All 14 crystals that contain silicon in the table were calculated in SevenNet with SevenNet-l3i5, and the formation energy, shear modulus and longitudinal speed of sound given are the resulting values.

```
crystal	structure	formation energy (eV/atom)	shear modulus (GPa)	longitudinal speed of sound (km/s)
SiSn	wurtzite	0.17	26	4.44
Zr2TaSi9C12	P31m	-0.11	77	8.07
NbWSi2Ge2	C2/m	-0.23	94	5.90
Mn8Ru4SiGe3	P-43m	-0.26	38	5.46
CoPdSi	P6_3/mmc	-0.44	48	5.73
Ru2SiGe	P2_1	-0.46	49	4.84
HfPdSi2	Pmma	-0.52	40	4.49
Ni3RuSi4	Pm	-0.54	55	6.25
ZrTi2NbSi8	Cm	-0.58	72	7.33
Zr3Co3SiGe2	P-6	-0.72	58	5.62
NbIr2MoSi2	Pmc2_1	-0.72	64	5.10
In2SiGeO7	Cm	-1.94	50	6.21
Ti2SiGeO8	Immm	-2.54	119	9.10
ScGaSi2O7	C2	-2.72	68	8.05
```

The longitudinal speed of sound and the shear modulus go roughly together in this table, in that a higher longitudinal speed of sound usually comes with a higher shear modulus. This does not hold for CoPdSi and NbIr2MoSi2. The longitudinal speed of sound of CoPdSi is higher (5.73 km/s against 5.10 km/s), but its shear modulus of 48 GPa is lower than the 64 GPa of NbIr2MoSi2.

Averaged over the 3 entries that contain oxygen, the shear modulus comes to 79 GPa, against 56 GPa for the remaining crystals. In this set, SiSn has the lowest shear modulus, at 26 GPa, and Ti2SiGeO8 the highest shear modulus, at 119 GPa.